Calculations with PBEsol in GPAW give the formation energies of the 10 crystals of space group C2/m listed below. The mean atomic mass is not a calculated result. It follows directly from the formula.

```
crystal	formation energy (eV/atom)	mean atomic mass (u)
V2Cd2O7	-1.9363	39.9
Mg4Zn3O7	-2.1711	29.0
Li3Cu2Cl5	-1.2438	32.5
Al3Ni2Rh	-0.7704	50.2
CoNi2Pt3	-0.0328	126.9
Sr3Zn6Sb2As4	-0.5790	79.9
TaPt2Te6	-0.2800	148.5
Rb5KF6	-2.6634	48.4
SnPb4S5	-0.5354	110.8
Ba2LaAg5S6	-1.0950	81.8
```

In general, the mean atomic mass is higher where the formation energy is higher, though not in every case. Compare Li3Cu2Cl5 with Rb5KF6: a higher formation energy for Li3Cu2Cl5 (-1.2438 eV/atom against -2.6634 eV/atom) comes with a lower mean atomic mass (32.5 u against 48.4 u). The highest formation energy belongs to CoNi2Pt3 (-0.0328 eV/atom), the lowest formation energy to Rb5KF6 (-2.6634 eV/atom).